The table lists the maximum gap near the Fermi level, change in volume per atom and distance to the site's neighbours of 14 titanium-doped crystals. All values were calculated with PBEsol in the unnamed plane-wave code.

```
crystal     crystal structure                                                               defect  max. gap near the Fermi level (eV)  change in volume (%)  mean distance to neighbours (Å)
AlInO3               P6_3/mmc                                           Ti-doped, cell of 40 atoms                               2.235                  1.80                           1.9307
Ba3SiO5                I4/mcm                                           Ti-doped, cell of 36 atoms                               3.146                  1.38                           1.8008
ScVO4                I4_1/amd                                           Ti-doped, cell of 48 atoms                               2.631                  0.79                           1.7989
AlGaO3                     Cm                                           Ti-doped, cell of 30 atoms                               3.354                  0.63                           1.8946
BaMoO4                 I4_1/a                                           Ti-doped, cell of 24 atoms                               3.541                  0.06                           1.8181
WO3                    P4/nmm                                           Ti-doped, cell of 32 atoms                               1.019                  0.05                           1.9014
MgTe                 wurtzite                                           Ti-doped, cell of 48 atoms                               1.837                 -0.05                           2.7591
Ta2O5                    Cmmm  Ti-doped, +0.8% biaxial strain in the (001) plane, cell of 42 atoms                               2.150                 -0.20                           2.0023
BiVO4                  I4_1/a                                           Ti-doped, cell of 24 atoms                               1.895                 -0.64                           1.8357
Ba3In2O5F2             I4/mmm                                           Ti-doped, cell of 24 atoms                               1.955                 -0.71                           1.9365
YNbO4                    P2/c                                           Ti-doped, cell of 24 atoms                               3.051                 -1.23                           2.3229
Hf3N2O3                  Cmcm                                           Ti-doped, cell of 32 atoms                               2.466                 -1.54                           2.0266
HfO2                   Pca2_1                                           Ti-doped, cell of 24 atoms                               3.043                 -1.66                           2.0757
SnO2                 P4_2/mnm                                           Ti-doped, cell of 24 atoms                               1.510                 -1.84                           1.9812
```

The largest distance to the site's neighbours in the table belongs to Ti-doped MgTe, with 2.7591 Å. The smallest belongs to Ti-doped ScVO4, with 1.7989 Å. Where the change in volume per atom is larger, the distance to the site's neighbours is mostly smaller. An exception appears with Ti-doped MgTe and Ti-doped SnO2. With -0.05 %, Ti-doped MgTe has the larger change in volume per atom, while Ti-doped SnO2 has -1.84 %. The distance to the site's neighbours of Ti-doped MgTe, 2.7591 Å, is larger than the 1.9812 Å of Ti-doped SnO2.